This page collects elastic constant C33 and density for 15 crystals of space group R3m. All values come from PET-MAD-S 1.6 calculations in UPET 0.3.1.

| crystal | C33 (GPa) | density (g/cm³) |
|---|---|---|
| K3Li3AsP | 37.77 | 1.849 |
| Al7As5P2 | 144.43 | 3.338 |
| Al4InAs3P2 | 141.44 | 3.684 |
| NbSi4C5 | 476.37 | 3.968 |
| BeSnAs2 | 130.29 | 5.117 |
| Zn5Te2Se2S | 108.47 | 5.268 |
| Si4PbC5 | 347.37 | 5.318 |
| Ga4Sb2PN | 141.76 | 5.331 |
| Ga7Sb6As | 106.28 | 5.474 |
| Cd2Sn2Se3S | 87.13 | 6.224 |
| CdSnBiSb | 51.54 | 6.348 |
| Cd2Hg5S7 | 81.23 | 6.643 |
| Ti4WC2N3 | 428.29 | 7.414 |
| TiWSiC | 367.90 | 8.759 |
| HgSnN2 | 184.28 | 8.825 |

In this table, density and elastic constant C33 show no clear relation. For elastic constant C33, the values run between 37.77 GPa for K3Li3AsP and 476.37 GPa for NbSi4C5. On average, the elastic constant C33 comes to 404.98 GPa for the 4 crystals that contain carbon and to 110.42 GPa for the rest.